Crystals that contain arsenic: shear modulus and minimum optical phonon frequency

In the following table, 9 crystals that contain arsenic are compared by their shear modulus and minimum optical phonon frequency. These values come from calculations with MACE-MPA-0 in MACE. The mean atomic mass is included for comparison. It is found from the formula rather than from the calculations.

| crystal | structure | shear modulus (GPa) | mean atomic mass (u) | min. optical phonon at Γ (cm⁻¹) |
|---|---|---|---|---|
| Al2AsP | R-3m | 43.2 | 40 | 113.80 |
| TaGaAs | C2 | 82.1 | 109 | 83.30 |
| Li4Fe4As3P | Amm2 | 36.9 | 42 | 81.43 |
| AlIn4As2P3 | Cm | 27.6 | 73 | 51.60 |
| Al2B3As5 | R3m | 34.6 | 46 | 44.14 |
| Al2Ga4As5P | P3m1 | 35.4 | 62 | 38.45 |
| Ga7SbAs8 | Pm | 20.6 | 76 | 37.59 |
| HfRh3Ir3As4 | Amm2 | 29.9 | 124 | 26.01 |
| Mg4As2Te | P4/mmm | 18.9 | 54 | -30.43 |

Among these crystals, the shear modulus is highest for TaGaAs (82.1 GPa) and lowest for Mg4As2Te (18.9 GPa). When the crystals are compared, those with a higher minimum optical phonon frequency usually also show a higher shear modulus, though there may be exceptions. An exception is AlIn4As2P3: its minimum optical phonon frequency is higher than that of Al2Ga4As5P (51.60 cm⁻¹ against 38.45 cm⁻¹), yet its shear modulus is lower (27.6 GPa against 35.4 GPa). When a phonon frequency in this table is negative, it is really an imaginary frequency. This means the structure, as it is arranged here, is not stable. The calculations describe the crystals as they would be, but they do not show whether all of them can be made. Some exist only on paper.